The table lists the formation energy, density and minimum optical phonon frequency of 9 crystals that contain silver, calculated with PET-OMat-S in UPET 0.3.1.

```
crystal,formation energy (eV/atom),density (g/cm³),min. optical phonon at Γ (cm⁻¹)
AgPtW6 (Pm-3),0.287,18.044,62
Ga4FeAgSe8 (C2),-0.439,5.032,42
CoAg (P4/nmm),0.220,9.598,85
NiCu4Ag3 (Pmm2),0.116,9.512,84
Cu2Ag7Sn3 (P3m1),0.121,8.974,10
Ni2CuAg3Sn2 (Amm2),0.061,9.415,58
Ca2Ag2TeC (P-6m2),0.079,5.249,-85
FeAg3 (Cu3Au type),0.342,9.418,99
AgAuPd2 (Heusler),-0.066,12.937,115
```

The density mostly increases together with the minimum optical phonon frequency. FeAg3 departs from this trend. Its minimum optical phonon frequency is higher than that of AgPtW6 (99 cm⁻¹ against 62 cm⁻¹), yet its density is lower (9.418 g/cm³ against 18.044 g/cm³). The highest density in the set belongs to AgPtW6, at 18.044 g/cm³, while Ga4FeAgSe8 has the lowest density, at 5.032 g/cm³.

Any negative frequency in the phonon table corresponds to an imaginary mode. Such a mode means that the structure is not stable as given.